Crystals that contain oxygen: elastic constant C33 and mean nearest-neighbour distance

For 8 crystals that contain oxygen, the elastic constant C33 and mean nearest-neighbour distance given below were calculated at the r2SCAN level using the unnamed plane-wave code.

| crystal | C33 (GPa) | mean nearest-neighbour distance (Å) |
|---|---|---|
| ScGa2InO6 (R3) | 306.73 | 1.973 |
| GeSnO2 (P4mm) | 33.45 | 2.115 |
| AlGaTeO6 (P-42_1m) | 486.85 | 1.912 |
| GaCuO2 (R-3m) | 516.36 | 1.884 |
| Zn5CdS3O3 (P3m1) | 169.24 | 2.082 |
| Ba3Hf2PbO9 (P4/mmm) | 295.47 | 2.267 |
| KNa2AuO2 (I4mm) | 61.78 | 2.197 |
| Sn2PbO4 (P4_2/mbc) | 128.52 | 2.159 |

Mean nearest-neighbour distance and elastic constant C33 broadly run against each other in this set, with a larger mean nearest-neighbour distance usually matched by a lower elastic constant C33. Ba3Hf2PbO9 and GeSnO2 run against this tendency. The mean nearest-neighbour distance of Ba3Hf2PbO9 is larger (2.267 Å against 2.115 Å), yet its elastic constant C33 is higher (295.47 GPa against 33.45 GPa). Among the crystals listed, Ba3Hf2PbO9 has the largest mean nearest-neighbour distance (2.267 Å) and GaCuO2 the smallest (1.884 Å).